The table below lists the minimum direct gaps of 12 crystals that contain lithium, calculated with TASK in VASP. The crystal structures used here had been relaxed beforehand with r2SCAN. Unlike the other columns, the mean atomic mass comes from the formula alone and not from the calculations.

| crystal | mean atomic mass (u) | minimum direct gap (eV) |
|---|---|---|
| LiTaO3 (R3c) | 47.2 | 4.96 |
| LiAlTe2 (P3m1) | 72.3 | 2.37 |
| Li2O (antifluorite) | 10.0 | 8.41 |
| LiGaTe2 (P3m1) | 83.0 | 1.09 |
| LiAlO2 (P4_12_12) | 16.5 | 7.39 |
| LiAlS2 (I-42d) | 24.5 | 5.15 |
| LiNbO3 (P4mm) | 29.6 | 3.57 |
| Li4SiGeS6 (P1) | 26.7 | 3.70 |
| LiAlO2 (R-3m) | 16.5 | 9.40 |
| LiTaO2 (P6_3/mmc) | 55.0 | 2.26 |
| LiInTe2 (P3m1) | 94.2 | 1.68 |
| Li2TaNbO6 (R3) | 38.4 | 4.59 |

The minimum direct gap ranges from 1.09 eV for LiGaTe2 to 9.40 eV for LiAlO2 (R-3m). As a rule, though with exceptions, a crystal whose minimum direct gap is larger has a lower mean atomic mass. Compare LiTaO3 with LiNbO3. The former has the larger minimum direct gap, 4.96 eV against 3.57 eV, but its mean atomic mass is higher, 47.2 u against 29.6 u.